## Point defects in crystals that contain indium: density of states near the Fermi level and distance to the site's neighbours

The table below lists the density of states near the Fermi level and distance to the site's neighbours of 7 point defects in crystals that contain indium, all calculated with revTPSS in VASP 6.6.1.

```
crystal   crystal structure                      defect  DOS within 0.4 eV of the Fermi level (states/eV per atom)  mean distance to neighbours (Å)
Ti3InC                Pm-3m                    16.7% Ta                                                        0.7                             2.16
In6Ni5Ag               Pmmm                    16.7% Cd                                                        0.5                             2.67
In2AuSn2               Aea2                      25% Zn                                                        0.4                             2.83
In2Pt          antifluorite                      25% Mg                                                        0.4                             2.75
GaInTe2                R-3m  Hg-doped, cell of 28 atoms                                                        0.4                             3.05
Zr2InC             P6_3/mmc                      25% Al                                                        0.3                             3.19
GaInSbAs               P3m1  Pb-doped, cell of 32 atoms                                                        0.1                             2.85
```

- The distance to the site's neighbours and the density of states near the Fermi level broadly move in opposite directions here, with a larger distance to the site's neighbours typically paired with a lower density of states near the Fermi level.
- One exception to this is Hg-doped GaInTe2, which has a larger distance to the site's neighbours than Pb-doped GaInSbAs (3.05 Å against 2.85 Å), yet its density of states near the Fermi level of 0.4 states/eV per atom is higher than the 0.1 states/eV per atom of Pb-doped GaInSbAs.
- The density of states near the Fermi level ranges from 0.1 states/eV per atom for Pb-doped GaInSbAs up to 0.7 states/eV per atom for Ti3InC with 16.7% Ta.
- In2AuSn2 with 25% Zn and Pb-doped GaInSbAs match closely in distance to the site's neighbours (2.83 Å versus 2.85 Å) but are well apart in density of states near the Fermi level, where In2AuSn2 with 25% Zn has 0.4 states/eV per atom and Pb-doped GaInSbAs has 0.1 states/eV per atom.